This table contains 10 crystals that contain niobium. For each, the volume per atom and density were calculated with LDA in GPAW.

| crystal | structure | volume per atom (Å³) | density (g/cm³) |
|---|---|---|---|
| Li3NbO4 | I-43m | 8.90 | 4.15 |
| KNbS2 | P6_3/mmc | 18.86 | 4.32 |
| NaNbO3 | Pna2_1 | 11.31 | 4.81 |
| NbAg3Te2S2 | Cmm2 | 26.82 | 5.70 |
| TaNbSi4 | F222 | 14.16 | 7.55 |
| NbN | NiAs type | 10.15 | 8.74 |
| TaNbW2O8 | Cmmm | 11.02 | 9.66 |
| NbRu | P4/mmm | 15.11 | 10.66 |
| TaNbCo6 | Fm-3m | 11.26 | 11.57 |
| TaNbN2 | P-6m2 | 10.40 | 12.05 |

The volume per atom is largest for NbAg3Te2S2, at 26.82 Å³, and smallest for Li3NbO4, at 8.90 Å³. No consistent trend connects the volume per atom with the density here. Density in g/cm³ is 1.6605 times the ratio of mean atomic mass, in u, to volume per atom, in Å³. A similar volume per atom does not imply a similar density: NaNbO3 has 11.31 Å³ and 4.81 g/cm³, TaNbCo6 has 11.26 Å³ and 11.57 g/cm³. Splitting the table gives 3 crystals that contain oxygen, with a mean volume per atom of 10.41 Å³. The other crystals average 15.25 Å³.